Crystals that contain mercury, density and volume per atom

I calculated the density and volume per atom of 8 crystals that contain mercury with r2SCAN+D3(BJ)-ATM+SOC, using the unnamed plane-wave code, and collected the results in the table below. Note on the mean atomic mass: it is derived from the formula, not from the calculations.

| crystal | structure | mean atomic mass (u) | density (g/cm³) | volume per atom (Å³) |
|---|---|---|---|---|
| HgZnTe2 | R3m | 130 | 6.913 | 31.30 |
| Ca2HgSn | I4/mmm | 100 | 6.103 | 27.17 |
| SrCaHgSn | I-4m2 | 112 | 6.288 | 29.51 |
| GaHgS2 | P-6m2 | 84 | 5.539 | 25.07 |
| Sr2HgSn | I4/mmm | 124 | 6.456 | 31.80 |
| MgHgTe2 | R3m | 120 | 5.872 | 33.94 |
| HgCdTe2 | R3m | 142 | 6.800 | 34.69 |
| Cu2HgGeS4 | I-42m | 66 | 5.599 | 19.59 |

Crystals with a higher mean atomic mass mostly have a higher density as well. This does not hold for GaHgS2 and Cu2HgGeS4: GaHgS2 has the higher mean atomic mass of the two, 84 u against 66 u, and still the lower density, 5.539 g/cm³ against 5.599 g/cm³.